The table lists the density of states near the Fermi level, mean nearest-neighbour distance and minimum direct gap of 6 sheets that contain selenium, all calculated with PBE+D3(BJ) in VASP.

```
crystal                   form  DOS within 0.2 eV of the Fermi level (states/eV per atom)  mean nearest-neighbour distance (Å)  minimum direct gap (eV)
PtTeSe            single layer                                                       0.31                               2.5960                    1.289
Sc2Te2Se              2 layers                                                       0.11                               2.8182                    0.951
TiSe2     parallel, Se over Se                                                       0.29                               2.5443                    0.701
TiSnSe4           single layer                                                       0.21                               2.6004                    0.326
ZrTeSe                2 layers                                                       0.25                               2.7529                    0.563
TiSeS             single layer                                                       0.26                               2.4722                    0.843
```

No crystal in the table had a density of states near the Fermi level above that of PtTeSe, which was 0.31 states/eV per atom, or below that of Sc2Te2Se, which was 0.11 states/eV per atom. Crystals with a larger mean nearest-neighbour distance mostly had a lower density of states near the Fermi level.

One counterexample was PtTeSe, whose mean nearest-neighbour distance of 2.5960 Å was larger than that of TiSeS, at 2.4722 Å. Its density of states near the Fermi level, 0.31 states/eV per atom, was nevertheless higher than the 0.26 states/eV per atom found for TiSeS. The mean nearest-neighbour distance of PtTeSe, 2.5960 Å, was close to that of TiSnSe4, 2.6004 Å. Their densities of states near the Fermi level differed clearly, however: 0.31 states/eV per atom against 0.21 states/eV per atom.